The formation energy and maximum atomic spin moment shown below were not measured but calculated, with PBE+U in VASP 6.6.1, for 15 crystals of four elements. The values of mean atomic mass are not outcomes of the calculations but follow from the formula of each crystal.

| crystal | structure | formation energy (eV/atom) | mean atomic mass (u) | max. spin moment of an atom (μB) |
|---|---|---|---|---|
| Rb2SrV2O7 | I4/mmm | -2.46 | 39.4 | 0.00 |
| BaV2Ni2O8 | R-3 | -2.29 | 37.3 | 1.77 |
| Ti2NiP2O10 | P2_1/c | -2.90 | 25.1 | 1.80 |
| Na4Cr2Tl2O7 | P2/c | -1.71 | 47.8 | 1.99 |
| Ba5Cr2BiO10 | I4/mmm | -2.58 | 64.4 | 2.61 |
| Co2WMoO8 | C2/m | -1.83 | 43.8 | 2.74 |
| Hf3CoO4F6 | Fm-3m | -3.61 | 55.2 | 2.79 |
| CdCoCuF6 | P-31c | -2.19 | 38.8 | 2.81 |
| Li2Cr3BiO8 | R-3m | -2.15 | 36.2 | 2.94 |
| CaMn4Co3O12 | Im-3 | -1.83 | 31.4 | 3.72 |
| BaNbMn4O8 | P4/m | -2.12 | 41.3 | 4.09 |
| Cr2Fe2Bi2O9 | P2_1/c | -1.91 | 51.8 | 4.20 |
| LiFePdF6 | P-31c | -2.37 | 31.5 | 4.37 |
| Cs6MnFeO5 | Cm | -1.45 | 76.0 | 4.43 |
| Cs3Mn2ZnF9 | P6_3/mmc | -2.93 | 49.7 | 4.67 |

If we compare the maximum atomic spin moment with the mean atomic mass, no clear pattern appears in these data. LiFePdF6 and Cs6MnFeO5 are close in maximum atomic spin moment, at 4.37 μB and 4.43 μB, but they differ clearly in mean atomic mass, which is 31.5 u for LiFePdF6 and 76.0 u for Cs6MnFeO5. Averaged over the 4 crystals that contain manganese, the maximum atomic spin moment is 4.23 μB. For all the other crystals, the average is 2.55 μB. If we sort the table by maximum atomic spin moment, Cs3Mn2ZnF9 comes out on top with 4.67 μB, and Rb2SrV2O7 sits at the bottom with 0.00 μB.